Transverse speed of sound, formation energy, Young's modulus and mean nearest-neighbour distance of crystals of space group P31m

This table covers transverse speed of sound, formation energy, Young's modulus and mean nearest-neighbour distance for 12 crystals of space group P31m. The numbers come from calculations. They were run in UPET with PET-OMat-S.

```
crystal      transverse speed of sound (km/s)  formation energy (eV/atom)  Young's modulus (GPa)  mean nearest-neighbour distance (Å)
Si8GeSn3                                  3.3                      0.1432                  101.5                               2.4458
In6AsN5                                   2.6                      0.0617                  117.7                               2.2246
Ni2Cu3PtIr3                               2.5                      0.0410                  247.2                               2.5936
B6AsP2N3                                  6.3                     −0.1311                  353.2                               1.7107
AlGa2In3N6                                3.6                     −0.3125                  194.8                               1.9863
AlGa2In3P6                                3.0                     −0.3260                   94.9                               2.4321
Ga6AsN5                                   3.8                     −0.3395                  209.9                               2.0174
Al2GaIn3N6                                3.7                     −0.4542                  198.7                               1.9759
Mg3ZnCd2Te6                               1.7                     −0.6699                   36.2                               2.7687
MgCd5SeS5                                 2.0                     −0.7643                   46.6                               2.5401
Mg5CdTe5Se                                1.8                     −0.8591                   34.6                               2.7353
Al6AsN5                                   5.1                     −1.1312                  228.9                               1.9517
```

Compare the transverse speed of sound with the mean nearest-neighbour distance. Crystals with a higher transverse speed of sound mostly have a smaller mean nearest-neighbour distance. This is a tendency, not a rule. Not every pair fits. Si8GeSn3 has the higher transverse speed of sound, 3.3 km/s compared with 2.6 km/s for In6AsN5. Its mean nearest-neighbour distance, 2.4458 Å, is larger than the 2.2246 Å of In6AsN5. Split the table into two groups. The 3 crystals that contain cadmium have a mean transverse speed of sound of 1.8 km/s. The rest average 3.8 km/s.

Calculations like these leave one question open. Can each crystal actually be made? They do not say, and some crystals here are only predicted.